The density, mean nearest-neighbour distance and maximum atomic spin moment of 9 crystals that contain oxygen were calculated with PBEsol in VASP 6.6.1, and the results are collected in the following table. The mean atomic mass is simply obtained from the formula of each crystal, not from the calculations.

```
crystal            density (g/cm³)  mean atomic mass (u)  mean nearest-neighbour distance (Å)  max. spin moment of an atom (μB)
Cu2P2O7 (C2/m)               4.105                 27.37                               1.6032                             0.599
Ca3TiCoO6 (R-3c)             4.177                 29.37                               2.0614                             2.458
Hf2FeNiO6 (R3)               8.421                 56.75                               2.0348                             3.657
Mn4ZnO8 (R-3m)               5.044                 31.78                               1.9253                             2.449
NbCrO4 (Cmcm)                4.672                 34.82                               1.8618                             2.739
Ce2LuYO6 (P3m1)              7.687                 64.01                               2.2710                             0.886
CdNi3O4 (Pm-3m)              7.203                 44.06                               2.1657                             1.469
Ba2ZrVO6 (P4/mmm)            6.418                 51.28                               2.1502                             0.905
ZnIn4NiO8 (F-43m)            6.663                 50.81                               2.0531                             1.556
```

Broadly speaking, the crystals with a higher density are also those with a higher mean atomic mass, though the link is a tendency rather than a rule. One exception is CdNi3O4 compared with Ba2ZrVO6. Its density of 7.203 g/cm³ exceeds the 6.418 g/cm³ of Ba2ZrVO6, while its mean atomic mass of 44.06 u is lower than the 51.28 u of Ba2ZrVO6. Why is Ba2ZrVO6 less dense than CdNi3O4 when its atoms are heavier? The answer is the room those atoms take up. With a volume per atom of 13.268 Å³, against 10.157 Å³ for CdNi3O4, the denominator in mean atomic mass over volume per atom grows by more than the numerator, and the density of Ba2ZrVO6 comes out lower. Of all the crystals in the table, Hf2FeNiO6 has the highest density, 8.421 g/cm³, and Cu2P2O7 the lowest, 4.105 g/cm³.